For 6 films that contain silicon, the band gap and electron affinity were computed at the rVV10 level with VASP 6.6.1. The table gives the results. Before these calculations, all structures were relaxed with a different method, PBEsol.

```
crystal,crystal structure,film,band gap (eV),electron affinity (eV)
SiO2(101),rutile,4.5 Å,5.201,2.54
CdCu2SiTe4(100),I-42m,15.2 Å,0.585,4.68
In2Si2O7(110),C2/m,15.6 Å,2.251,5.16
Ti2SiO3(11-20),–,"8 Å, Si at the surface",0.386,3.90
SiGeSn(010),Cm,"8.3 Å, H-capped",1.140,3.60
SiGe5C6(10-10),P31m,9.5 Å,0.411,4.24
```

The band gap spans from 0.386 eV for Ti2SiO3(11-20) to 5.201 eV for SiO2(101). Knowing the band gap of a crystal here says little about its electron affinity. The mean band gap is 2.613 eV for the 3 crystals that contain oxygen and 0.712 eV for the remaining ones.